### Elastic constant C12, shear modulus and longitudinal speed of sound of elemental crystals

Using SevenNet-0 in SevenNet, elastic constant C12, shear modulus and longitudinal speed of sound were calculated for 9 elemental crystals, and the table gives the results.

```
crystal  structure  C12 (GPa)  shear modulus (GPa)  longitudinal speed of sound (km/s)
Mn             fcc        241                   45                                6.09
Rh             fcc        229                   63                                5.30
Ni             fcc        192                   83                                6.09
Fe             bcc         83                   56                                4.59
Al             fcc         67                   22                                6.37
Co             hcp         62                   65                                4.25
Ge         diamond         34                   12                                3.40
Sn         diamond         30                   12                                3.13
K              bcc          2                    3                                2.52
```

With 83 GPa, Ni has the highest shear modulus in the table, while K has the lowest, 3 GPa. As a rule, a higher elastic constant C12 goes with a higher shear modulus in this table. Compare Mn with Co: Mn has the higher elastic constant C12, 241 GPa against 62 GPa, and still its shear modulus (45 GPa) is lower than that of Co (65 GPa).